Crystals of space group P-43m and their density, heat capacity at 300 K, linear thermal expansion coefficient at 300 K and Young's modulus

For 15 crystals of space group P-43m, we calculated the density, heat capacity at 300 K, linear thermal expansion coefficient at 300 K and Young's modulus with PET-OMAD-S as implemented in UPET.

| crystal | density (g/cm³) | isobaric heat capacity at 300 K (J/(K·mol of atoms)) | linear thermal expansion at 300 K (×10⁻⁶/K) | Young's modulus (GPa) |
|---|---|---|---|---|
| YSc3Ni4Bi4 | 8.909 | 24.16 | 12 | 141 |
| Mg4Ag3AuSb4 | 6.779 | 24.82 | 18 | 45 |
| Ga4SbN3 | 6.141 | 21.13 | 7 | 149 |
| Cu4I3Br | 5.879 | 24.73 | 15 | 42 |
| ZnCd3Te4 | 5.817 | 24.45 | 9 | 43 |
| Ga4SbAs3 | 5.384 | 23.57 | 7 | 89 |
| GaB3As4 | 5.311 | 19.53 | 5 | 186 |
| InB3N4 | 5.278 | 13.85 | 5 | 392 |
| Si3Sn5 | 4.893 | 23.02 | 3 | 62 |
| Ga4SbP3 | 4.655 | 22.61 | 6 | 102 |
| Ga3InP4 | 4.349 | 22.24 | 5 | 99 |
| Zn3BeS4 | 3.877 | 21.62 | 6 | 103 |
| AlB3N4 | 3.439 | 11.18 | 3 | 547 |
| Al4As3P | 3.393 | 21.85 | 4 | 95 |
| Si7Ge | 2.751 | 20.49 | 2 | 124 |

A higher heat capacity at 300 K generally goes with a lower Young's modulus, although not in every case. A departure from this pattern appears for YSc3Ni4Bi4 and Al4As3P. The heat capacity at 300 K is higher for YSc3Ni4Bi4 (24.16 J/(K·mol of atoms)) than for Al4As3P (21.85 J/(K·mol of atoms)), yet the Young's modulus is higher for YSc3Ni4Bi4 (141 GPa) than for Al4As3P (95 GPa).